On the elastic constant C33, maximum zone-centre phonon frequency without LO shift, elastic constant C12 and Young's modulus of crystals of space group I-4m2

The table below lists the elastic constant C33, maximum zone-centre phonon frequency without LO shift, elastic constant C12 and Young's modulus of 15 crystals of space group I-4m2. All values were calculated with PBEsol in the unnamed code.

| crystal | C33 (GPa) | max. phonon at Γ, no LO shift (cm⁻¹) | C12 (GPa) | Young's modulus (GPa) |
|---|---|---|---|---|
| SiGe9 | 120 | 387.80 | 20 | 122.93 |
| Be4CdTe5 | 92 | 515.76 | 21 | 79.61 |
| BaMgAgGe2 | 94 | 249.89 | 29 | 95.58 |
| Mg2Zn2CdSe5 | 72 | 329.69 | 29 | 51.41 |
| SrNiAgAs2 | 107 | 219.77 | 52 | 79.70 |
| LaCuAuGe2 | 173 | 246.32 | 54 | 111.48 |
| ZrHfGe2O8 | 447 | 886.93 | 80 | 229.17 |
| ThGaSi | 157 | 379.86 | 85 | 133.15 |
| NbWO4 | 319 | 616.23 | 98 | 286.83 |
| TaWO4 | 325 | 625.19 | 100 | 289.49 |
| HfTi2TaN4 | 664 | 593.39 | 114 | 456.64 |
| ZrHfNb2N4 | 678 | 565.14 | 124 | 373.58 |
| TiNbAl2 | 252 | 354.46 | 150 | 174.89 |
| ZrPtRuSi2 | 367 | 551.12 | 153 | 258.51 |
| Cu2AgRu | 225 | 241.33 | 183 | 106.77 |

- Where the maximum zone-centre phonon frequency without LO shift is higher, the Young's modulus is usually higher too.
- Be4CdTe5 and LaCuAuGe2 form an exception. The maximum zone-centre phonon frequency without LO shift of Be4CdTe5 (515.76 cm⁻¹) is higher than that of LaCuAuGe2 (246.32 cm⁻¹). Even so, the Young's modulus of Be4CdTe5 (79.61 GPa) is lower than that of LaCuAuGe2 (111.48 GPa).
- Of the crystals in the table, 3 contain oxygen. Their maximum zone-centre phonon frequency without LO shift averages 709.45 cm⁻¹, against 386.21 cm⁻¹ for the others.
- At 886.93 cm⁻¹, the maximum zone-centre phonon frequency without LO shift of ZrHfGe2O8 is the highest in the table. At the other end stands SrNiAgAs2, with 219.77 cm⁻¹.